## Nitrogen-doped crystals: distance to the site's neighbours and change in volume per atom

The table below lists the distance to the site's neighbours and change in volume per atom of 21 nitrogen-doped crystals, calculated with r2SCAN+D3(BJ) in the unnamed plane-wave code.

| crystal | crystal structure | defect | mean distance to neighbours (Å) | change in volume (%) |
|---|---|---|---|---|
| CdHg2Te2Se | P3m1 | N-doped, cell of 24 atoms | 2.195 | −5.2 |
| HfS2 | CdI2 type | N-doped, cell of 27 atoms | 2.041 | −2.7 |
| BiSb3Te5Se | R3m | N-doped, cell of 40 atoms | 2.137 | −1.9 |
| SnO | P4/nmm | N-doped, cell of 32 atoms | 2.154 | −1.6 |
| TaSe2 | P6_3/mmc | N-doped, cell of 24 atoms | 2.019 | −1.4 |
| ThB2C | R-3m | N-doped, cell of 24 atoms | 1.461 | −1.3 |
| W2Se3S | P3m1 | N-doped, cell of 24 atoms | 2.004 | −1.2 |
| SnSeS | P3m1 | N-doped, cell of 36 atoms | 2.245 | −1.1 |
| TaS2 | R3m | N-doped, cell of 24 atoms | 2.005 | −0.6 |
| TiS3 | P2_1/m | N-doped, cell of 32 atoms | 2.332 | −0.4 |
| CsOs2O6 | Fd-3m | N-doped, cell of 36 atoms | 1.778 | −0.1 |
| NbS2 | CdI2 type | N-doped, cell of 27 atoms | 2.000 | 0.1 |
| BaSrTa2O6 | P4/mmm | N-doped, cell of 40 atoms | 1.948 | 0.1 |
| C | P6_3/mmc | N-doped, cell of 72 atoms | 1.591 | 0.2 |
| CaCu2O3 | Pmmn | N-doped, cell of 48 atoms | 1.826 | 0.3 |
| GeO2 | P3_121 | N-doped, cell of 27 atoms | 1.831 | 0.3 |
| CdSn5O6 | Pmm2 | N-doped, cell of 24 atoms | 2.168 | 0.5 |
| La3AlO | Pm-3m | N-doped, cell of 40 atoms | 2.489 | 0.5 |
| SrTiO3 | I4/mcm | N-doped, cell of 40 atoms | 1.954 | 0.6 |
| ZrO2 | rutile | N-doped, cell of 24 atoms | 2.166 | 0.9 |
| La2BiO2 | I4/mmm | N-doped, cell of 25 atoms | 2.317 | 1.8 |

For this set of crystals, the distance to the site's neighbours neither rises nor falls consistently with the change in volume per atom. The largest change in volume per atom here is that of N-doped La2BiO2, 1.8 %, and the smallest is found for N-doped CdHg2Te2Se, −5.2 %. The mean change in volume per atom is −2.2 % among the 5 crystals that contain selenium and −0.1 % among the remainder.